## Calculated values of band gap and effective electron mass: crystals that contain caesium

Listed here are 6 crystals that contain caesium together with their band gap and effective electron mass, as calculated in GPAW 26.7.0 at the RPBE level. All structures used here had previously been relaxed with PBE. The mean atomic mass is not a calculated result but follows directly from the formula.

```
crystal	structure	band gap (eV)	electron mass (mₑ)	mean atomic mass (u)
Cs3KAg2Bi2	Pm	0.855	0.201	133.9
Cs3KAg2As2	Pm	1.030	0.317	100.4
Cs3KAg2Sb2	Pm	1.199	0.326	112.1
CsYCdTe2Se	Cmcm	1.673	0.371	111.4
CsRbCd2F6	Fm-3m	3.359	0.435	55.7
CsInTeSe	Fmmm	1.558	0.435	113.6
```

On the whole, the effective electron mass tends to be larger where the band gap is larger. The tendency does not hold for CsYCdTe2Se and CsInTeSe. Although CsYCdTe2Se has a larger band gap (1.673 eV, against 1.558 eV for CsInTeSe), its effective electron mass of 0.371 mₑ is smaller than the 0.435 mₑ of CsInTeSe. Among the 3 crystals that contain potassium, the band gap averages 1.028 eV. Among the remaining crystals it averages 2.197 eV.